Table of calculated elastic constant C11, elastic constant C13, elastic constant C33 and lattice parameter a for crystals of space group P3m1 that contain sulfur

We calculated the elastic constant C11, elastic constant C13, elastic constant C33 and lattice parameter a of 6 crystals of space group P3m1 that contain sulfur using PBE as implemented in Quantum ESPRESSO, and the results are collected in the following table.

```
crystal    C11 (GPa)  C13 (GPa)  C33 (GPa)  a (Å)
ZnCdSeS           75       35.4      106.7  4.118
ZnCdHgS3          84       37.6      100.9  4.082
Zn4TeSe2S         91       30.9      110.1  4.077
LaLuSO2          106       22.0       34.3  3.964
ZnBeCdS3         100       42.4      147.7  3.808
Be3HgS4          125       40.6      198.4  3.583
```

The largest lattice parameter a in the table is found for ZnCdSeS, at 4.118 Å, and the smallest for Be3HgS4, at 3.583 Å. The elastic constant C11 tends to decrease as the lattice parameter a increases, so that crystals whose lattice parameter a is larger mostly show a lower elastic constant C11. Not all pairs follow the trend. For LaLuSO2, the lattice parameter a is larger than for ZnBeCdS3 (3.964 Å against 3.808 Å), while the elastic constant C11 of LaLuSO2 (106 GPa) is higher than that of ZnBeCdS3 (100 GPa).

The present calculations say nothing about whether all of these crystals can be made, and some have so far been described only on paper.